Calculated transverse speed of sound, density and longitudinal speed of sound of crystals that contain ruthenium

We calculated the transverse speed of sound, density and longitudinal speed of sound of 15 crystals that contain ruthenium using PET-OMat-S as implemented in UPET. The table below collects the values.

| crystal | structure | transverse speed of sound (km/s) | density (g/cm³) | longitudinal speed of sound (km/s) |
|---|---|---|---|---|
| Pd4PtRuBi6 | R-3 | 1.430 | 11.956 | 3.21 |
| Ta2NiRuSi2 | R-3m | 2.292 | 9.606 | 4.86 |
| VRuSb | half-Heusler | 2.149 | 8.244 | 5.00 |
| FeRu | R-3m | 3.100 | 10.111 | 5.05 |
| Nb2CuRu | P4/mmm | 2.455 | 9.270 | 5.33 |
| PtRu4 | P-3m1 | 2.811 | 14.066 | 5.52 |
| CoPtRuSi6 | P-3m1 | 2.397 | 6.540 | 5.62 |
| La3Fe4Ru4B6 | Fmm2 | 2.848 | 8.209 | 5.64 |
| CoIr2Ru2 | R3m | 3.352 | 15.758 | 5.71 |
| Al3PtRhRu | P4mm | 3.106 | 9.585 | 5.72 |
| Ni2PdRu2Si10 | R3m | 2.186 | 5.330 | 5.79 |
| Ru3W | Pmmm | 3.199 | 14.027 | 5.84 |
| Al6NiCu2Ru3 | Cmmm | 3.659 | 6.806 | 6.42 |
| Co2NiRuSi8 | R3m | 3.013 | 5.138 | 6.42 |
| RuOsP4 | P2_1/c | 4.110 | 7.734 | 6.92 |

The transverse speed of sound and the longitudinal speed of sound tended to go up together in this table. Not every pair followed this tendency. FeRu had the higher transverse speed of sound (3.100 km/s against 2.186 km/s for Ni2PdRu2Si10), yet its longitudinal speed of sound was lower: 5.05 km/s against 5.79 km/s. The expected order also failed to hold for CoIr2Ru2 and Co2NiRuSi8. It was CoIr2Ru2 that had the higher transverse speed of sound, 3.352 km/s against 3.013 km/s, but the longitudinal speed of sound of CoIr2Ru2 was lower, 5.71 km/s against 6.42 km/s for Co2NiRuSi8. Among these crystals, RuOsP4 had the highest transverse speed of sound, at 4.110 km/s, and Pd4PtRuBi6 the lowest, at 1.430 km/s.